# Table of volumes per atom, crystals that contain iodine

The table lists volumes per atom for 11 crystals that contain iodine, calculated with PET-MAD-S 1.6 in UPET 0.3.1. Unlike the other columns, mean atomic mass is fixed by the formula. These calculations do not show whether every one of these crystals can be made. Some exist only on paper.

```json
[
  {"crystal": "NaAsIN (R3m)", "volume per atom (Å³)": 19.755, "mean atomic mass (u)": 59.7},
  {"crystal": "CuAg2TeS3I (Cm)", "volume per atom (Å³)": 24.845, "mean atomic mass (u)": 78.7},
  {"crystal": "Cu4I3Cl (Cm)", "volume per atom (Å³)": 25.244, "mean atomic mass (u)": 83.8},
  {"crystal": "Sb2Se8I (I422)", "volume per atom (Å³)": 29.137, "mean atomic mass (u)": 91.1},
  {"crystal": "ScBi2S4I (P4/mmm)", "volume per atom (Å³)": 33.270, "mean atomic mass (u)": 89.8},
  {"crystal": "Sr2IBrCl2 (R3m)", "volume per atom (Å³)": 34.444, "mean atomic mass (u)": 75.5},
  {"crystal": "Rb6IBr5 (C2/m)", "volume per atom (Å³)": 36.925, "mean atomic mass (u)": 86.6},
  {"crystal": "K2PtI6 (Fm-3m)", "volume per atom (Å³)": 39.404, "mean atomic mass (u)": 115.0},
  {"crystal": "CsSnIBr2 (Amm2)", "volume per atom (Å³)": 42.245, "mean atomic mass (u)": 107.7},
  {"crystal": "CsPbIBr2 (P4/mmm)", "volume per atom (Å³)": 44.776, "mean atomic mass (u)": 125.4},
  {"crystal": "CsPbI3 (P4/mbm)", "volume per atom (Å³)": 49.222, "mean atomic mass (u)": 144.2}
]
```

Volume per atom and mean atomic mass tend to rise together: where volume per atom is larger, mean atomic mass is usually higher. Compare Sr2IBrCl2 and Cu4I3Cl: volume per atom is 34.444 Å³ and 25.244 Å³, mean atomic mass is 75.5 u and 83.8 u. So Sr2IBrCl2 has the larger volume per atom but the lower mean atomic mass. Averaged over the 3 crystals that contain caesium, volume per atom is 45.414 Å³. Over the remaining crystals it is 30.378 Å³.